Table of minimum direct gaps for crystals of 5 elements

The minimum direct gaps shown here were obtained from mBJ calculations in VASP 6.6.1 for 14 crystals of 5 elements. Before these calculations, all structures had been relaxed with PBEsol. No calculation was needed for the mean atomic mass, as it was obtained from the formula of each crystal. The calculations did not establish whether all of the crystals can be synthesised, and some of them are known only on paper.

| crystal | structure | minimum direct gap (eV) | mean atomic mass (u) |
|---|---|---|---|
| HfSiGeSnO8 | Pmmm | 3.2 | 43.83 |
| BaSrZrSnO6 | P4/mmm | 3.8 | 53.09 |
| ScAlGaInO6 | R3 | 5.0 | 35.25 |
| Sc2AlGa3PN5 | P3 | 3.3 | 35.59 |
| K2BiPCO7 | P2_1/m | 5.6 | 36.85 |
| NaLiMoSnO6 | R3 | 3.2 | 34.06 |
| SiGeSnPbO8 | P2 | 2.2 | 46.22 |
| NaLiZrMoO6 | R3 | 3.1 | 31.31 |
| NaLiHfMoO6 | R3 | 3.0 | 40.04 |
| ZrHfGeSnO8 | I-4 | 5.2 | 49.09 |
| ZrSiGePbO8 | P2 | 2.7 | 43.93 |
| KLiTaNbO6 | R3 | 3.7 | 41.59 |
| NaLiTiMoO6 | R3 | 3.0 | 26.97 |
| BaSrHfTiO6 | F-43m | 3.6 | 54.73 |

Within this set of crystals, minimum direct gap and mean atomic mass showed no clear connection.